## Mean nearest-neighbour distance, surface energy and ionisation energy of films that contain iodine: calculated values

I calculated the mean nearest-neighbour distance, surface energy and ionisation energy of 10 films that contain iodine with r2SCAN, using VASP, and the values are collected below.

| crystal | crystal structure | film | mean nearest-neighbour distance (Å) | surface energy (J/m²) | ionisation energy (eV) |
|---|---|---|---|---|---|
| CsI(001) | rock salt | 7.8 Å | 3.84 | 0.081 | 5.7 |
| CsICl2(10-10) | R-3m | 3.6 Å | 2.75 | 0.118 | 6.9 |
| BiSeI(010) | Pnma | 4.2 Å | 2.74 | 0.193 | 6.3 |
| Rb2ICl(110) | P4/mmm | 14.6 Å | 3.48 | 0.146 | 5.4 |
| TlI(110) | CsCl type | 5.9 Å | 3.45 | 0.119 | 5.8 |
| Cs2TeI6(111) | Fm-3m | 6.7 Å | 3.19 | 0.065 | 6.0 |
| CsBaI3(010) | Pnma | 5.2 Å | 3.45 | 0.141 | 6.6 |
| BiSI(010) | Pnma | 8.4 Å | 2.68 | 0.256 | 6.3 |
| CaI2(001) | Pnnm | 6.8 Å | 3.04 | 0.320 | 6.1 |
| Cs2IBr(110) | P4/mmm | 12.4 Å | 3.76 | 0.145 | 5.3 |

The largest mean nearest-neighbour distance I found is that of CsI(001) (3.84 Å). The smallest mean nearest-neighbour distance is that of BiSI(010) (2.68 Å). In general, where the mean nearest-neighbour distance is larger, the ionisation energy tends to be lower.

CsBaI3(010) and CaI2(001) go against this. CsBaI3(010) has the larger mean nearest-neighbour distance of the two (3.45 Å against 3.04 Å), but its ionisation energy of 6.6 eV is higher than the 6.1 eV of CaI2(001). Rb2ICl(110) and CsBaI3(010) are almost equal in mean nearest-neighbour distance, at 3.48 Å and 3.45 Å. Their ionisation energies, 5.4 eV and 6.6 eV, are clearly apart.